A table of calculated ionisation energy and mean nearest-neighbour distance for sheets that contain oxygen

For 9 sheets that contain oxygen, the ionisation energy and mean nearest-neighbour distance were computed at the WC level with SIESTA 5.4.2. The values are given in the table.

```
crystal   ionisation energy (eV)  mean nearest-neighbour distance (Å)
CdMoSeO6                    8.28                               1.8333
MoO3                        8.18                               1.7745
NiO2                        8.12                               1.8682
AlClO                       7.69                               2.0224
PbSeO3                      6.33                               1.9298
CrClO                       5.63                               2.0815
SnO                         5.18                               2.2553
MgO                         4.62                               1.9988
PbO                         4.26                               2.3486
```

The mean nearest-neighbour distance ranged from 1.7745 Å for MoO3 to 2.3486 Å for PbO. Across the table, the ionisation energy mostly decreased where the mean nearest-neighbour distance increased. The tendency did not hold for CrClO compared with MgO: with a larger mean nearest-neighbour distance (2.0815 Å against 1.9988 Å), CrClO had a higher ionisation energy, 5.63 eV against 4.62 eV.